## Hydrogen interstitials: maximum atomic spin moment, defect formation energy and maximum shift of a host atom

Calculations with PBE in VASP give the maximum atomic spin moment, defect formation energy and maximum shift of a host atom for the 12 hydrogen interstitials in the table below.

```
crystal    crystal structure                            defect  max. spin moment of an atom (μB)  defect formation energy (eV)  max. shift of a host atom (Å)
Al5GaN6                   R3  H interstitial, cell of 49 atoms                             0.263                         3.211                            0.5
MgZnAl4O8              F-43m  H interstitial, cell of 29 atoms                             0.304                         3.073                            0.0
AlN                 wurtzite  H interstitial, cell of 37 atoms                             0.267                         2.845                            0.0
TaNbO5                  Pmm2  H interstitial, cell of 29 atoms                             0.364                         2.676                            0.1
Ge3Sn3N8                 P-6  H interstitial, cell of 29 atoms                             0.353                         2.296                            0.0
LaYO3                     Cm  H interstitial, cell of 31 atoms                             0.077                         2.018                            0.5
CrInH2O4                  Pm  H interstitial, cell of 33 atoms                             3.118                         1.615                            0.2
Sr2NiTeO6               I4/m  H interstitial, cell of 31 atoms                             1.451                         0.214                            0.2
Fe                    I4/mmm  H interstitial, cell of 33 atoms                             1.697                         0.186                            0.1
FeNi3             Cu3Au type  H interstitial, cell of 33 atoms                             2.934                         0.121                            0.0
Ni                       fcc  H interstitial, cell of 28 atoms                             0.665                         0.098                            0.0
VO2                 P4_2/mnm  H interstitial, cell of 25 atoms                             1.206                        -0.314                            0.2
```

The maximum atomic spin moment ranges from 0.077 μB for the H interstitial in LaYO3 up to 3.118 μB for the H interstitial in CrInH2O4. Crystals with a higher defect formation energy mostly have a smaller maximum atomic spin moment.

One exception: the H interstitial in CrInH2O4 has a higher defect formation energy than the H interstitial in Ni (1.615 eV against 0.098 eV), while its maximum atomic spin moment is larger (3.118 μB against 0.665 μB). Averaged over the 3 crystals that contain aluminium, the maximum atomic spin moment is 0.278 μB, compared with 1.318 μB for the remaining crystals.

Each defect is neutral, and its energy assumes that atoms are exchanged with the pure elements.